The table lists work function, surface energy and density of states near the Fermi level for 11 films that contain carbon. All values were obtained from PBEsol calculations in VASP.

| crystal | crystal structure | film | work function (eV) | surface energy (J/m²) | DOS within 0.2 eV of the Fermi level (states/eV per atom) |
|---|---|---|---|---|---|
| HfTiCN(11-20) | R3m | 9.4 Å | 3.39 | 3.432 | 0.4 |
| NbVC(010) | P2_1/m | 4.5 Å | 3.62 | 3.259 | 0.9 |
| Hf2HC(11-20) | R-3m | 4.9 Å | 3.45 | 2.870 | 0.5 |
| Hf6Al2CN(110) | C2/m | 12.7 Å | 3.41 | 2.532 | 0.8 |
| Ta2CS(11-20) | R-3m | 14.6 Å | 4.01 | 2.296 | 0.4 |
| TaNb2CN2(001) | Immm | 4.7 Å | 3.68 | 2.087 | 0.5 |
| MoSiC2(11-20) | P6_3mc | 4.6 Å | 4.75 | 1.966 | 0.3 |
| ZnAl3C3(11-20) | R3m | 8.4 Å | 4.91 | 1.901 | 0.4 |
| Hf3TiC4(110) | P4/mmm | 11.4 Å | 4.25 | 1.881 | 0.2 |
| TiC(001) | rock salt | 17.2 Å | 4.60 | 1.872 | 0.1 |
| Si3C(11-20) | R3m | 8.2 Å | 4.68 | 1.036 | 0.3 |

In general, work function falls as surface energy rises in this set. An exception is NbVC(010), whose surface energy of 3.259 J/m² exceeds that of Hf6Al2CN(110) (2.532 J/m²), yet whose work function (3.62 eV) is larger than that of Hf6Al2CN(110) (3.41 eV). The largest work function in the table belongs to ZnAl3C3(11-20) (4.91 eV), the smallest to HfTiCN(11-20) (3.39 eV). Among the 3 crystals that contain nitrogen, the mean work function is 3.49 eV. For all others it is 4.28 eV.